**Computed band gap on the k-point mesh and formation energy of selected crystals that contain fluorine**

Calculations with PBE+U in VASP provided the band gap on the k-point mesh and formation energy of the 16 crystals that contain fluorine in the table. A gap below 0.1 eV counts as zero. The mean atomic mass in the table is determined by the composition alone and is not an output of the calculations.

| crystal | gap on the k-point mesh (eV) | mean atomic mass (u) | formation energy (eV/atom) |
|---|---|---|---|
| V6AgO15F (Amm2) | 0.00 | 29.2 | −2.08 |
| RbVCuF5 (Imma) | 0.30 | 36.9 | −2.70 |
| NiSnOF5 (C2/m) | 0.42 | 36.0 | −2.17 |
| FeHgF4 (I4/mcm) | 0.65 | 55.4 | −2.09 |
| Li6VCr2F18 (P-3m1) | 0.86 | 19.9 | −3.00 |
| CrFeAg2F7 (Imma) | 1.22 | 41.5 | −2.27 |
| KMnCrF6 (Imma) | 1.79 | 28.9 | −3.05 |
| Li3VF7 (R3m) | 1.98 | 18.6 | −3.13 |
| CsV2F7 (C2/c) | 2.17 | 36.8 | −3.23 |
| VMn3O4F3 (R3) | 2.17 | 30.6 | −2.45 |
| V2PbF8 (I4/mmm) | 2.78 | 41.9 | −2.95 |
| HfNiAgF7 (Cmcm) | 3.23 | 47.8 | −3.00 |
| K2CaCo2F8 (R-3m) | 3.44 | 29.9 | −2.90 |
| LiMn2F5 (Cmcm) | 3.73 | 26.5 | −2.99 |
| NaBe3FeF9 (P-6c2) | 4.26 | 19.8 | −3.29 |
| RbGd3F10 (Fm-3m) | 6.82 | 53.4 | −4.24 |

In general, the formation energy is lower where the band gap on the k-point mesh is larger. Although the band gap on the k-point mesh of K2CaCo2F8 (3.44 eV) is larger than that of KMnCrF6 (1.79 eV), the formation energy of K2CaCo2F8 (−2.90 eV/atom) is higher than that of KMnCrF6 (−3.05 eV/atom).